## Calculated volume per atom, maximum atomic spin moment, density and formation energy for crystals of three elements

For 12 crystals of three elements, volume per atom, maximum atomic spin moment, density and formation energy were calculated with vdW-DF-cx using SIESTA 5.4.2 and are tabulated below.

\begin{tabular}{lrrrrr}
\hline
crystal & structure & volume per atom (Å³) & max. spin moment of an atom (μB) & density (g/cm³) & formation energy (eV/atom) \\
\hline
NbCr2N3 & Immm & 9.354 & 2.334 & 7.069 & -1.017 \\
CrFeO3 & R3c & 9.554 & 3.587 & 5.417 & -1.820 \\
CrRuO3 & R3c & 9.805 & 2.100 & 6.810 & -1.533 \\
ZnFeO2 & P-6m2 & 11.405 & 3.632 & 5.577 & -1.286 \\
CrSbO3 & R3c & 11.621 & 2.614 & 6.337 & -1.667 \\
MgCoO2 & P3m1 & 11.802 & 2.525 & 4.053 & -1.702 \\
Na2NiO2 & P-3m1 & 13.892 & 0.991 & 3.267 & -0.999 \\
K2NiF4 & I4/mmm & 15.271 & 1.682 & 3.307 & -2.501 \\
AgRu3Si2 & P6/mmm & 15.566 & 0.472 & 8.307 & 0.207 \\
Nb3MoS8 & P-6m2 & 18.819 & 0.000 & 4.641 & -1.232 \\
VSnS4 & P2/m & 19.897 & 0.769 & 4.144 & -0.774 \\
TaVS5 & Amm2 & 23.095 & 0.808 & 4.029 & -0.691 \\
\hline
\end{tabular}

On the whole, the volume per atom is smaller where the maximum atomic spin moment is larger. Compared with NbCr2N3, ZnFeO2 has the larger maximum atomic spin moment (3.632 μB against 2.334 μB), yet its volume per atom of 11.405 Å³ is larger than the 9.354 Å³ of NbCr2N3.

For the 3 crystals that contain sulfur, the maximum atomic spin moment averages 0.526 μB. The remaining crystals average 2.215 μB. Of all entries, ZnFeO2 has the largest maximum atomic spin moment and Nb3MoS8 the smallest maximum atomic spin moment, at 3.632 μB and 0.000 μB.